## The density of states near the Fermi level and maximum atomic spin moment of crystals of three elements from calculation

Each of the 9 crystals of three elements in the table has been treated with PBE in GPAW 26.7.0, and the density of states near the Fermi level and maximum atomic spin moment given there are the results of these calculations. Relaxation of the crystal structures had been carried out with PBE+D3(BJ) before the present calculations.

```
crystal          DOS within 0.2 eV of the Fermi level (states/eV per atom)  max. spin moment of an atom (μB)
MnPbF6 (P4/mmm)                                                       0.17                             3.582
TiVI6 (P-31m)                                                         0.58                             2.052
VPtTe4 (P2/m)                                                         0.59                             1.548
HfVSe4 (P2/m)                                                         0.46                             1.191
VPtS4 (P2/m)                                                          0.42                             1.115
VBiS4 (P-6m2)                                                         0.68                             0.690
ReTeSe (P-6m2)                                                        0.86                             0.487
MoPF (P-6m2)                                                          0.78                             0.376
ReMoTe4 (P-6m2)                                                       0.59                             0.358
```

The density of states near the Fermi level ranges from 0.17 states/eV per atom for MnPbF6 to 0.86 states/eV per atom for ReTeSe. Crystals with a higher density of states near the Fermi level tend to have a smaller maximum atomic spin moment. The tendency is not without exceptions. Thus TiVI6 has a higher density of states near the Fermi level than VPtS4 (0.58 states/eV per atom against 0.42 states/eV per atom), yet its maximum atomic spin moment is larger: 2.052 μB compared with 1.115 μB.